Density of states near the Fermi level and volume per atom calculated for crystals that contain arsenic

All values of density of states near the Fermi level and volume per atom in this table come from LAK calculations performed with VASP 6.6.1 on 16 crystals that contain arsenic.

```
crystal     structure  DOS within 0.2 eV of the Fermi level (states/eV per atom)  volume per atom (Å³)
NiPtAs         P4/nmm                                                       0.74                 14.80
Ni5GeAs        P4/mmm                                                       0.62                 12.51
AlPt2Ir2As       P4mm                                                       0.60                 16.22
Ni5SiAs        P4/mmm                                                       0.59                 12.08
GaAlAs2          R-3m                                                       0.49                 19.24
Al4Sb3As         Cmmm                                                       0.43                 21.37
CaFe2AsP         I4mm                                                       0.42                 15.56
SrPd2As2       I4/mmm                                                       0.39                 20.84
AlAs        rock salt                                                       0.35                 18.42
CaLi2ZrAs4       P4mm                                                       0.32                 19.60
NaAs           P4/mmm                                                       0.26                 19.70
LiAs           P4/mmm                                                       0.22                 16.38
AlNi5As        P4/mmm                                                       0.21                 12.38
TaNbAsP          Imm2                                                       0.13                 17.05
Ga2AsN           P3m1                                                       0.10                 17.51
Al3AsN4         P-43m                                                       0.10                 11.84
```

For AlPt2Ir2As and Ni5SiAs, the density of states near the Fermi level is nearly identical (0.60 states/eV per atom and 0.59 states/eV per atom), whereas the volume per atom differs markedly (16.22 Å³ and 12.08 Å³). No clear relation between the density of states near the Fermi level and the volume per atom is apparent in this table. Splitting the table into the 4 crystals that contain nickel and the rest gives mean values of density of states near the Fermi level of 0.54 states/eV per atom and 0.32 states/eV per atom, respectively.